Log entry: density of states near the Fermi level and formation energy of crystals of space group R3m

This entry collects 9 crystals of space group R3m. For each one I list the density of states near the Fermi level and formation energy, calculated in VASP at the PBEsol level.

```
crystal	DOS within 0.2 eV of the Fermi level (states/eV per atom)	formation energy (eV/atom)
Ge3C	0.156	0.5704
Ga4SbAs2P3	0.240	-0.1519
Sc2Hf3PC4	0.262	-0.8999
Ga3SbP4	0.338	-0.1257
Ta2Nb2VC5	0.383	-0.6086
Ga2SbN	0.403	0.1386
Nb3VC2N2	0.497	-0.8841
NbGaGeC	0.564	0.4367
Ta3W2Si2C3	0.630	-0.2857
```

In these crystals the formation energy and the density of states near the Fermi level look unrelated. Averaged over the 3 crystals that contain phosphorus, the density of states near the Fermi level is 0.280 states/eV per atom. For the rest it is 0.439 states/eV per atom.